The table lists the defect formation energy and gap between filled and empty levels of 12 point defects in crystals that contain tungsten, calculated with PBE+D3(BJ) in GPAW.

| crystal | crystal structure | defect | defect formation energy (eV) | gap between filled and empty levels (eV) |
|---|---|---|---|---|
| W4MoSe5S5 | Cm | Se-on-S antisite (site 4 of 5), cell of 30 atoms | 0.6 | 0.837 |
| WMoSe3S | Cm | W-on-Mo antisite (next to 3 S and 3 Se), cell of 24 atoms | 0.3 | 0.818 |
| W2SeS3 | P3m1 | S-on-Se antisite (site 1 of 2), cell of 36 atoms | -0.7 | 0.694 |
| W2MoSe2S4 | Cm | Se vacancy (next to 1 Mo and 2 W), cell of 26 atoms | 2.9 | 0.493 |
| W4TeS7 | P3m1 | S vacancy (site 7 of 7), cell of 35 atoms | 3.6 | 0.451 |
| WMoSe2S2 | P-6m2 | S vacancy, −1.5% biaxial strain in the (0001) plane, cell of 23 atoms | 3.5 | 0.412 |
| WMo3Se4S4 | P3m1 | Se vacancy (site 1 of 4), cell of 35 atoms | 2.8 | 0.356 |
| WMoS4 | R3m | S vacancy (site 4 of 4), cell of 23 atoms | 3.3 | 0.089 |
| WMoP2Cl2 | P3m1 | P vacancy (next to 3 Mo), cell of 23 atoms | 2.5 | 0.000 |
| W3MoSe7S | P3m1 | Se-on-W antisite (site 2 of 3), cell of 36 atoms | 4.9 | 0.000 |
| WMoTeS3 | P3m1 | S-on-Mo antisite (site 1 of 2), cell of 36 atoms | 5.6 | 0.000 |
| W2Mo2Se3S5 | Pm | Se-on-Mo antisite (next to 5 S and 1 Se), cell of 24 atoms | 6.0 | 0.000 |

The defect formation energy spans from -0.7 eV for the S-on-Se antisite in W2SeS3 to 6.0 eV for the Se-on-Mo antisite in W2Mo2Se3S5. The gap between filled and empty levels mostly decreases as the defect formation energy increases. The S vacancy in W4TeS7 departs from this trend. Its defect formation energy is higher than that of the P vacancy in WMoP2Cl2 (3.6 eV against 2.5 eV), yet its gap between filled and empty levels is larger (0.451 eV against 0.000 eV). The defects carry no charge, and their energies assume exchange of atoms with the pure elements.